Table: density and mean nearest-neighbour distance for crystals that contain antimony

Here are the calculated density and mean nearest-neighbour distance for 9 crystals that contain antimony, obtained with r2SCAN in VASP. Unlike the other columns, the mean atomic mass follows directly from the formula.

| crystal | structure | mean atomic mass (u) | density (g/cm³) | mean nearest-neighbour distance (Å) |
|---|---|---|---|---|
| Ga2In4Sb3As3 | P-4m2 | 99.1 | 5.53 | 2.6347 |
| GeBiSbS4 | I-4m2 | 75.9 | 5.27 | 2.7009 |
| Al2InSb2As | P3m1 | 81.2 | 4.65 | 2.6018 |
| Ga3InSb4 | Amm2 | 101.4 | 5.53 | 2.6792 |
| SrZrNi2Sb2 | R3m | 90.0 | 6.72 | 2.6152 |
| Zr2AlRh4Sb | R-3m | 92.9 | 9.32 | 2.6487 |
| Al2In5Sb2As5 | R3m | 89.0 | 5.15 | 2.5929 |
| Li5SbO5 | C2/m | 21.5 | 3.71 | 1.9596 |
| CoSb2 | P2_1/c | 100.8 | 8.36 | 2.5232 |

As a tendency, a higher mean atomic mass goes with a higher density. An exception is Ga3InSb4: its mean atomic mass is higher than that of Zr2AlRh4Sb (101.4 u against 92.9 u), yet its density is lower (5.53 g/cm³ against 9.32 g/cm³). Ga3InSb4 is less dense than Zr2AlRh4Sb because its volume per atom is larger, 30.46 Å³ against 16.54 Å³. This holds although its atoms are heavier, as density is mean atomic mass over volume per atom. The density is highest for Zr2AlRh4Sb (9.32 g/cm³) and lowest for Li5SbO5 (3.71 g/cm³).